### Calculated defect formation energy, outward shift of the neighbours and density of states near the Fermi level of germanium vacancies in crystals that contain germanium

In the table, 10 germanium vacancies in crystals that contain germanium are given with their defect formation energy, outward shift of the neighbours and density of states near the Fermi level, which were obtained from PBEsol calculations in VASP 6.6.1.

```
crystal     crystal structure                                                      defect  defect formation energy (eV)  mean outward shift of neighbours (Å)  DOS within 0.4 eV of the Fermi level (states/eV per atom)
La2ZnPtGe2              P-6m2                 Ge vacancy (next to 3 Pt), cell of 23 atoms                          2.58                                 0.019                                                      0.688
Ti4AlGeC2               P-6m2                                Ge vacancy, cell of 31 atoms                          2.53                                −0.003                                                      0.482
MnAlGe                 P4/nmm                                Ge vacancy, cell of 23 atoms                          2.34                                −0.087                                                      0.482
GeSn                    P-3m1        Ge vacancy (next to 1 Ge and 3 Sn), cell of 31 atoms                          1.49                                −0.373                                                      0.231
WSiGe                    Cmmm                                Ge vacancy, cell of 35 atoms                          1.48                                −0.063                                                      0.287
Hf2Ge                  I4/mcm                                Ge vacancy, cell of 23 atoms                          1.31                                −0.022                                                      0.539
SiGe2Sn3                 P3m1        Ge vacancy (next to 1 Ge and 3 Si), cell of 23 atoms                          1.27                                −0.571                                                      0.302
HfTiSi3Ge                  Cm  Ge vacancy (next to 4 Hf, 2 Si and 2 Ti), cell of 23 atoms                          1.12                                −0.092                                                      0.313
Si2GeSnC2                  Cm                                Ge vacancy, cell of 35 atoms                          0.87                                −0.243                                                      0.123
Si4GeC3                  Amm2                                Ge vacancy, cell of 31 atoms                         −0.71                                −0.293                                                      0.125
```

Of all crystals in the table, the Ge vacancy in Si4GeC3 has the lowest defect formation energy (−0.71 eV) and the Ge vacancy in La2ZnPtGe2 the highest (2.58 eV). A tendency can be seen for the density of states near the Fermi level to be higher in crystals whose defect formation energy is higher. An exception is found for the Ge vacancy in GeSn and the Ge vacancy in HfTiSi3Ge: the defect formation energy of the Ge vacancy in GeSn is higher (1.49 eV against 1.12 eV), yet its density of states near the Fermi level is lower (0.231 states/eV per atom against 0.313 states/eV per atom). Among the listed crystals, 5 contain silicon. Their mean defect formation energy is 0.81 eV, against 2.05 eV for the others. Defect energies are for neutral defects, with atoms exchanged with the pure elements.